# On the electron affinity, mean nearest-neighbour distance and ionisation energy of single layers

Using VASP with PBEsol, we computed electron affinity, mean nearest-neighbour distance and ionisation energy for 12 single layers. The values follow.

```
crystal      electron affinity (eV)  mean nearest-neighbour distance (Å)  ionisation energy (eV)
Zr3Se4S2                      5.193                                2.602                    5.70
Ge2CO2                        5.834                                1.835                    7.54
HfSe3                         5.007                                2.543                    5.18
NiSnBr4                       5.363                                2.608                    5.72
Zr2SnS6                       5.928                                2.561                    6.56
CdAsO3                        6.251                                1.860                    7.30
PbP                           4.713                                2.626                    5.29
Zr3Cl2F4                      2.909                                2.313                    4.17
BiSb3Te3Se3                   4.812                                2.858                    5.08
Nb2WSe6                       5.335                                2.557                    5.46
GeSnPCl                       4.414                                2.493                    5.52
BePTe3                        4.528                                2.455                    4.86
```

Crystals whose electron affinity is larger tend to have a higher ionisation energy as well. An exception: HfSe3 has the larger electron affinity (5.007 eV against 4.414 eV for GeSnPCl) but a lower ionisation energy (5.18 eV against 5.52 eV).